**Table of density of states near the Fermi level, net spin moment per atom and degree of spin polarisation near the Fermi level for a set of crystals that contain tin**

For this screening we calculated the density of states near the Fermi level, net spin moment per atom and degree of spin polarisation near the Fermi level of 9 crystals that contain tin using r2SCAN as implemented in VASP, and the results are collected in the table. The geometries used here come from an earlier relaxation with PBEsol. Mean atomic masses are included for reference. They come from the formulas, not from the calculations.

```
crystal	structure	DOS within 0.2 eV of the Fermi level (states/eV per atom)	net moment per atom (μB)	degree of spin polarisation (%)	mean atomic mass (u)
Co3Sn2	R-3m	0.652	0.81	44	82.8
FeCo2Sn3	Cmmm	0.549	0.66	8	88.3
TiCo2Sn	Heusler	0.215	0.50	99	71.1
Ni2ReSn	Heusler	0.647	0.49	8	105.6
CeHgSn	P6_3mc	1.754	0.46	67	153.1
HfRuSn2O6	P4/mmm	0.225	0.20	85	61.3
VSnS4	Cmmm	0.277	0.18	70	49.6
CdCuSn2O6	R3	0.352	0.10	100	50.9
ZnCu2SnO4	P-3m1	0.371	0.07	70	46.9
```

Crystals with a higher density of states near the Fermi level mostly have a lower degree of spin polarisation near the Fermi level, though the trend is not strict. An exception to this trend shows up with CeHgSn and FeCo2Sn3. Although CeHgSn has the higher density of states near the Fermi level of the two (1.754 states/eV per atom against 0.549 states/eV per atom), its degree of spin polarisation near the Fermi level is higher, at 67 % against 8 %.